Below are 10 crystals that contain calcium. The columns give their mean nearest-neighbour distance, density, minimum optical phonon frequency and maximum zone-centre phonon frequency without LO shift. These values come from PBEsol calculations in VASP.

| crystal | structure | mean nearest-neighbour distance (Å) | density (g/cm³) | min. optical phonon at Γ (cm⁻¹) | max. phonon at Γ, no LO shift (cm⁻¹) |
|---|---|---|---|---|---|
| CaMg2 | P6_3/mmc | 3.23 | 1.778 | 92.61 | 285 |
| SrCaPI | P4/mmm | 3.06 | 3.953 | −28.24 | 207 |
| Ca2Si | Pnma | 3.00 | 2.249 | 95.39 | 264 |
| CaPbSe2 | R-3m | 2.98 | 6.201 | 65.42 | 196 |
| CaHg2Sb2 | P-3m1 | 2.92 | 8.043 | 28.78 | 143 |
| CaSi2 | P4_132 | 2.59 | 2.531 | 62.15 | 460 |
| SrCaNF | R3m | 2.50 | 3.969 | 123.66 | 453 |
| BaCa3O4 | C2/m | 2.38 | 4.294 | 95.30 | 465 |
| CaS2 | Immm | 2.37 | 2.553 | 124.97 | 461 |
| Ca2As2O7 | C2/m | 1.81 | 3.570 | −74.39 | 907 |

The mean nearest-neighbour distance mostly falls as the maximum zone-centre phonon frequency without LO shift grows. A few crystals may break this pattern. CaMg2 and CaHg2Sb2 go against this tendency. CaMg2 has the higher maximum zone-centre phonon frequency without LO shift, 285 cm⁻¹ against 143 cm⁻¹. Yet its mean nearest-neighbour distance is larger, 3.23 Å against 2.92 Å. The highest maximum zone-centre phonon frequency without LO shift belongs to Ca2As2O7, with 907 cm⁻¹. The lowest belongs to CaHg2Sb2, with 143 cm⁻¹. In the phonon table, imaginary frequencies appear with a minus sign. Where one appears, the structure is not stable in this form.